## Calculated elastic constant C13 and electron mean free path at 300 K for crystals that contain silver

For 6 crystals that contain silver I calculated the elastic constant C13 and electron mean free path at 300 K with PBEsol, using the unnamed plane-wave code. The results are in the table.

| crystal | structure | C13 (GPa) | electron mean free path at 300 K (nm) |
|---|---|---|---|
| Ag5Pt3 | R-3m | 121.10 | 22.3 |
| InAg2Au | P-6m2 | 86.73 | 18.1 |
| AgPd3 | I4/mmm | 156.32 | 11.7 |
| Cu2AgIr | I-4m2 | 171.45 | 8.2 |
| AgRhRu2 | P3m1 | 125.35 | 4.9 |
| TiGa2Ag | I-4m2 | 80.75 | 3.5 |

The electron mean free path at 300 K ranges from 3.5 nm for TiGa2Ag to 22.3 nm for Ag5Pt3. There is no clear tendency linking electron mean free path at 300 K and elastic constant C13 among these entries.